The following table contains 11 point defects in crystals that contain oxygen. For each, the gap between filled and empty levels, maximum shift of a host atom and outward shift of the neighbours were computed with PBEsol in VASP.

```
crystal    crystal structure                                      defect  gap between filled and empty levels (eV)  max. shift of a host atom (Å)  mean outward shift of neighbours (Å)
MgAlInO4                Imma                Al vacancy, cell of 27 atoms                                     0.000                            0.4                                  0.31
HfZn2GeO6                 R3                Hf vacancy, cell of 39 atoms                                     0.000                            0.5                                  0.14
Sr2ScVO6                I4/m          V-on-Sr antisite, cell of 30 atoms                                     0.000                            0.9                                 -0.08
Mn2BiSbO6                 R3  Mn vacancy (site 1 of 2), cell of 29 atoms                                     0.000                            0.7                                  0.23
SiGe2SnO8               Cmmm                Ge vacancy, cell of 23 atoms                                     0.000                            0.2                                  0.10
LaAlO3                  Cmcm  Al vacancy (site 2 of 2), cell of 29 atoms                                     0.147                            0.3                                  0.08
La3YO6                  P3m1   O vacancy (site 4 of 6), cell of 29 atoms                                     0.764                            0.1                                  0.09
Ba2TiPbO6              Fm-3m                 O vacancy, cell of 29 atoms                                     0.881                            0.4                                 -0.14
MgZnCdO3              Cmc2_1         Zn-on-Cd antisite, cell of 24 atoms                                     0.974                            0.2                                 -0.17
Ba2ZrPbO6              Fm-3m         Pb-on-Ba antisite, cell of 40 atoms                                     2.252                            0.0                                 -0.01
Si3SnO8                 Immm   O vacancy (site 2 of 3), cell of 35 atoms                                     2.979                            0.8                                 -0.18
```

In general, the gap between filled and empty levels is smaller where the outward shift of the neighbours is larger, with some exceptions. The tendency does not hold for the O vacancy in La3YO6 and the V-on-Sr antisite in Sr2ScVO6: with 0.09 Å the outward shift of the neighbours of the O vacancy in La3YO6 is larger than the -0.08 Å of the V-on-Sr antisite in Sr2ScVO6, while the gap between filled and empty levels of the O vacancy in La3YO6, 0.764 eV, is larger than that of the V-on-Sr antisite in Sr2ScVO6, 0.000 eV.